## Table of elastic constant C13 and minimum direct gap for crystals that contain hafnium

Calculated elastic constant C13 and minimum direct gap are given for 7 crystals that contain hafnium. The calculations used GFN1-xTB and were run in tblite.

```
crystal            C13 (GPa)  minimum direct gap (eV)
HfSi5N8 (I-4)            153                      2.1
HfSi5N8 (R-3m)           130                      1.5
HfSi4GeN8 (R3m)          115                      1.8
HfSi4C5 (R3m)             80                      1.4
HfSi4C5 (P3m1)            80                      1.4
HfW3S8 (P-6m2)            15                      0.5
HfW3Se4S4 (P-6m2)         14                      0.6
```

- In general, the elastic constant C13 is higher where the minimum direct gap is larger. The relation is a tendency, not a rule.
- A counterexample is HfSi4GeN8 against HfSi5N8 (R-3m): its minimum direct gap is larger (1.8 eV against 1.5 eV), but its elastic constant C13 of 115 GPa is lower than the 130 GPa of HfSi5N8 (R-3m).
- Of the crystals listed, HfSi5N8 (I-4) has the highest elastic constant C13, at 153 GPa, and HfW3Se4S4 the lowest, at 14 GPa.
- The mean elastic constant C13 is 133 GPa over the 3 crystals that contain nitrogen and 47 GPa over all other entries.